Calculated minimum direct gaps for crystals that contain aluminium

The values of minimum direct gaps shown here for 17 crystals that contain aluminium were obtained from calculations with TASK, run in GPAW 26.7.0. Structural relaxation was carried out in advance with PBEsol, and the values were calculated for those structures. The mean atomic mass is not a result of the calculations, but follows directly from the chemical formula.

```json
[
  {"crystal": "AlN (wurtzite)", "mean atomic mass (u)": 20.49, "minimum direct gap (eV)": 5.8},
  {"crystal": "AlGa2N3 (Immm)", "mean atomic mass (u)": 34.74, "minimum direct gap (eV)": 2.8},
  {"crystal": "AlF3 (ReO3 type)", "mean atomic mass (u)": 20.99, "minimum direct gap (eV)": 12.2},
  {"crystal": "AlGaO3 (R3m)", "mean atomic mass (u)": 28.94, "minimum direct gap (eV)": 4.7},
  {"crystal": "Al3InN4 (P3m1)", "mean atomic mass (u)": 31.47, "minimum direct gap (eV)": 2.4},
  {"crystal": "Al2O3 (R3m)", "mean atomic mass (u)": 20.39, "minimum direct gap (eV)": 6.4},
  {"crystal": "GaAl3N4 (Pm)", "mean atomic mass (u)": 25.84, "minimum direct gap (eV)": 5.0},
  {"crystal": "ScAlO3 (R3c)", "mean atomic mass (u)": 23.99, "minimum direct gap (eV)": 6.0},
  {"crystal": "ScAlGaInO6 (Cm)", "mean atomic mass (u)": 35.25, "minimum direct gap (eV)": 4.8},
  {"crystal": "ScAl7N8 (P3m1)", "mean atomic mass (u)": 21.62, "minimum direct gap (eV)": 4.1},
  {"crystal": "AlIn2N3 (P3m1)", "mean atomic mass (u)": 49.77, "minimum direct gap (eV)": 1.2},
  {"crystal": "Al2SbAs (P-4m2)", "mean atomic mass (u)": 62.66, "minimum direct gap (eV)": 1.7},
  {"crystal": "AlGaInP3 (P3m1)", "mean atomic mass (u)": 50.74, "minimum direct gap (eV)": 2.2},
  {"crystal": "AlSb (zinc blende)", "mean atomic mass (u)": 74.37, "minimum direct gap (eV)": 3.0},
  {"crystal": "Al3InO6 (R32)", "mean atomic mass (u)": 29.18, "minimum direct gap (eV)": 5.6},
  {"crystal": "Al2InN3 (Cc)", "mean atomic mass (u)": 35.13, "minimum direct gap (eV)": 3.1},
  {"crystal": "Al2CdSe4 (I-4)", "mean atomic mass (u)": 68.89, "minimum direct gap (eV)": 3.7}
]
```

Among these crystals, AlF3 has the largest minimum direct gap, 12.2 eV, and AlIn2N3 has the smallest, 1.2 eV. There is a general tendency for a larger minimum direct gap to go with a lower mean atomic mass. The tendency does not hold for AlSb and AlIn2N3. Although the minimum direct gap of AlSb is larger (3.0 eV compared with 1.2 eV), its mean atomic mass of 74.37 u is higher than the 49.77 u of AlIn2N3. Here, too, the tendency does not hold. For Al3InO6, the minimum direct gap is larger than for ScAl7N8 (5.6 eV and 4.1 eV), whereas the mean atomic mass is higher (29.18 u and 21.62 u).